Listed are 17 films with (11-20) faces with their band gap and electron affinity, as calculated with PBEsol+D3(BJ) in VASP. Before these calculations, the structures were relaxed with PBEsol.

```
crystal            crystal structure             film  band gap (eV)  electron affinity (eV)
AgBiS2(11-20)                   R-3m            6.2 Å          0.699                    4.50
SiGe2Pb(11-20)                   R3m            4.2 Å          0.278                    4.42
GaBSb2(11-20)                    R3m            8.0 Å          0.269                    4.40
InBAsP(11-20)                   P3m1            3.7 Å          1.014                    4.37
Al3InSb3As(11-20)                R3m            8.7 Å          0.495                    4.20
Cd2AsBr(11-20)                  P3m1            6.7 Å          1.114                    4.19
ZnSiN2(11-20)                   P3m1            9.1 Å          1.083                    4.09
GaInBiAs(11-20)                  R3m           11.0 Å          0.315                    4.08
HgCdTe2(11-20)                  P3m1            9.2 Å          1.171                    4.04
AlGaInP3(11-20)                 P3m1            4.0 Å          1.907                    3.77
MgZnSe2(11-20)                   R3m            8.2 Å          2.263                    3.72
ZnS(11-20)                       R3m            7.6 Å          2.628                    3.52
Zn2TeS(11-20)                   P3m1            8.1 Å          1.993                    3.50
GeSn(11-20)                     P3m1  4.3 Å, H-capped          1.504                    3.41
AlBN2(11-20)                    P3m1           10.0 Å          2.605                    2.46
Na2Li2TeSe(11-20)                R3m            4.7 Å          2.379                    2.02
K4TeSe(11-20)                   R-3m           11.1 Å          1.823                    1.94
```

Band gap and electron affinity tend to move in opposite directions, a larger band gap mostly going with a smaller electron affinity. The tendency does not hold for ZnS(11-20) and K4TeSe(11-20): the band gap of ZnS(11-20) is larger (2.628 eV against 1.823 eV), while its electron affinity is larger (3.52 eV against 1.94 eV). The tendency likewise fails for InBAsP(11-20) and GaInBiAs(11-20), since InBAsP(11-20) combines the larger band gap, 1.014 eV against 0.315 eV, with a larger electron affinity, 4.37 eV against 4.08 eV. AgBiS2(11-20) has the largest electron affinity in the table, at 4.50 eV, and K4TeSe(11-20) the smallest, at 1.94 eV.